**Sheets that contain fluorine and their band gap, ionisation energy and mean nearest-neighbour distance**

The table lists 6 sheets that contain fluorine. For each one it gives the band gap, ionisation energy and mean nearest-neighbour distance. All values were calculated with PBE+D3(BJ) in VASP.

```
crystal                    form  band gap (eV)  ionisation energy (eV)  mean nearest-neighbour distance (Å)
AgSO3F             single layer            2.3                   6.793                               1.6126
CuAuO4F2           single layer            1.0                   7.002                               1.6313
BiAsN2F2           single layer            2.3                   6.051                               1.8306
TiSnF8             single layer            3.9                  10.709                               1.8893
CdF2      turned 180°, F over F            3.6                   8.846                               2.2794
BaSnF4             single layer            4.2                   5.557                               2.3465
```

BaSnF4 has the largest mean nearest-neighbour distance in the table, with 2.3465 Å. AgSO3F has the smallest mean nearest-neighbour distance, with 1.6126 Å. As a rule, a larger band gap comes with a larger mean nearest-neighbour distance. There may be exceptions. The trend is not strict. For AgSO3F the band gap is 2.3 eV, for CuAuO4F2 it is 1.0 eV. So AgSO3F has the larger band gap. But the mean nearest-neighbour distance of AgSO3F (1.6126 Å) is smaller than that of CuAuO4F2 (1.6313 Å).